Below are the mean nearest-neighbour distance, surface energy and band gap of 8 films that contain tellurium. None of these numbers comes from experiment. They were all calculated in the unnamed code at the r2SCAN+rVV10 level.

| crystal | crystal structure | film | mean nearest-neighbour distance (Å) | surface energy (J/m²) | band gap (eV) |
|---|---|---|---|---|---|
| PbTe(110) | rock salt | 9.0 Å | 3.05 | 0.4 | 1.13 |
| CdPbTe2(11-20) | R-3m | 11.2 Å | 2.95 | 0.5 | 0.22 |
| Pb5Te3Se2(11-20) | R-3m | 4.5 Å | 2.93 | 0.3 | 1.52 |
| Sc2GeTe3Se(010) | Imm2 | 14.5 Å | 2.71 | 0.5 | 0.44 |
| HgZnTe2(11-20) | R3m | 11.3 Å | 2.66 | 0.3 | 1.23 |
| MgZnTe2(110) | I-42d | 15.5 Å | 2.65 | 0.5 | 2.56 |
| ZnTe(11-20) | P6_422 | 11.4 Å | 2.61 | 0.5 | 0.73 |
| Cu3SbTe4(100) | I-42m | 15.1 Å | 2.55 | 0.6 | 0.00 |

A rough rule holds in this set. A larger band gap tends to come with a lower surface energy. Treat it as a tendency only. Here is a case that breaks the rule. MgZnTe2(110) has a band gap of 2.56 eV, PbTe(110) one of 1.13 eV. So the band gap is larger for MgZnTe2(110). Its surface energy is 0.5 J/m², though, and that is higher than 0.4 J/m² for PbTe(110). Compare two groups. Group one: the 3 crystals that contain zinc, with a mean band gap of 1.51 eV. Group two: the rest, with 0.66 eV. Which crystal has the largest band gap? It is MgZnTe2(110), at 2.56 eV. The smallest belongs to Cu3SbTe4(100), at 0.00 eV.